For 18 point defects in crystals that contain magnesium I have put together the change in volume per atom and distance to the site's neighbours below. None of these numbers are measured. They come from PBE calculations run in VASP.

| crystal | crystal structure | defect | change in volume (%) | mean distance to neighbours (Å) |
|---|---|---|---|---|
| MgZn4O5 | Cm | Al-doped, cell of 30 atoms | -0.18 | 1.81 |
| MgZnO2 | Cm | 25% Fe | 0.37 | 2.00 |
| Mg2ZnO3 | P-6m2 | Cu-doped, cell of 36 atoms | -0.21 | 2.07 |
| Mg2ZnCdO4 | R3m | Ga-doped, cell of 32 atoms | 0.76 | 2.08 |
| MgSiO3 | C2/m | Li-doped, cell of 30 atoms | 0.31 | 2.15 |
| MgZnCdO3 | P3m1 | Mn-doped, cell of 24 atoms | 0.79 | 2.20 |
| MgSnAs2 | I-42d | 25% Ga | -0.10 | 2.53 |
| MgZnSe2 | P3m1 | As-doped, cell of 32 atoms | 0.25 | 2.61 |
| SrMg2As2 | P-3m1 | Li-doped, −3% biaxial strain in the (0001) plane, cell of 30 atoms | 0.00 | 2.66 |
| MgZn | P6_3/mmc | 16.7% Al | 1.79 | 2.72 |
| Mg4SiGe | R-3m | 25% Li, +1.6% biaxial strain in the (0001) plane | -1.00 | 2.78 |
| Mg2Pb | antifluorite | 25% Al | -2.75 | 2.88 |
| MgCdSe2 | P3m1 | Sb-doped, cell of 36 atoms | 1.79 | 2.90 |
| Mg2Cd2SeS3 | Cmmm | I-doped, −1% biaxial strain in the (010) plane, cell of 32 atoms | 1.64 | 2.95 |
| Ca2Mg3Si | R-3m | Ga-doped, cell of 24 atoms | 1.13 | 3.02 |
| Mg2CdAs2 | P-4m2 | 12.5% Ag | -0.29 | 3.10 |
| SrCa2MgSi2 | P2_1/c | La-doped, cell of 24 atoms | 0.59 | 3.33 |
| YMg | CsCl type | La-doped, cell of 32 atoms | 0.69 | 3.34 |

I could not find any clear connection between the distance to the site's neighbours and the change in volume per atom in these crystals. Averaged over the 3 crystals that contain selenium, the change in volume per atom is 1.23 %. For the remaining crystals the mean is 0.13 %.